I calculated the change in volume per atom and substitution energy of 9 zinc-doped crystals that contain copper with SevenNet-l3i5, using SevenNet, and the table lists the results.

\begin{tabular}{lrrrr}
\hline
crystal & crystal structure & defect & change in volume (\%) & substitution energy (eV) \\
\hline
Al3Cu2 & P-3m1 & Zn-doped, cell of 30 atoms & 1.28 & 0.8 \\
Cu4O3 & I4\_1/amd & Zn-doped, cell of 28 atoms & 1.01 & -1.2 \\
CdCu2SnTe4 & I-42m & Zn-doped, cell of 32 atoms & 0.87 & -0.6 \\
MgCu2 & cubic Laves & Zn-doped, cell of 24 atoms & 0.82 & -0.3 \\
GaCuTe2 & I-42d & Zn-doped, +2\% biaxial strain in the (001) plane, cell of 32 atoms & 0.72 & -0.5 \\
Al4CuRu & I422 & Zn-doped, cell of 24 atoms & 0.49 & 0.2 \\
NiCu6Pt & P4/mmm & Zn-doped, cell of 32 atoms & 0.43 & -0.4 \\
CuAu2 & P-3m1 & Zn-doped, cell of 27 atoms & 0.36 & -0.6 \\
GaCuS2 & I-42d & Zn-doped, cell of 32 atoms & 0.06 & 0.1 \\
\hline
\end{tabular}

The substitution energy does not follow the change in volume per atom in any clear way here. The largest change in volume per atom in the table belongs to Zn-doped Al3Cu2 (1.28 %), the smallest to Zn-doped GaCuS2 (0.06 %).

The defects are neutral, and their energies are for atoms exchanged with the pure elements.